Crystals with the zinc-blende structure, lattice parameter a and density

Below are lattice parameter a and density for 7 crystals with the zinc-blende structure. The values were computed with r2SCAN, using VASP.

| crystal | a (Å) | density (g/cm³) |
|---|---|---|
| SiSn | 6.015 | 4.480 |
| AsTe | 6.586 | 4.710 |
| GaAs | 5.668 | 5.277 |
| ZnO | 4.561 | 5.690 |
| ZrN | 4.961 | 5.723 |
| MoN | 4.634 | 7.340 |
| TaN | 4.740 | 12.162 |

Of the crystals listed, TaN has the highest density and SiSn the lowest. Crystals with a larger lattice parameter a mostly have a lower density. One exception: TaN, with lattice parameter a 4.740 Å, has a density of 12.162 g/cm³, while ZnO, with lattice parameter a 4.561 Å, has 5.690 g/cm³. So TaN has the larger lattice parameter a but its density is higher. Mean density: 8.408 g/cm³ for the 3 crystals that contain nitrogen, 5.039 g/cm³ for the rest.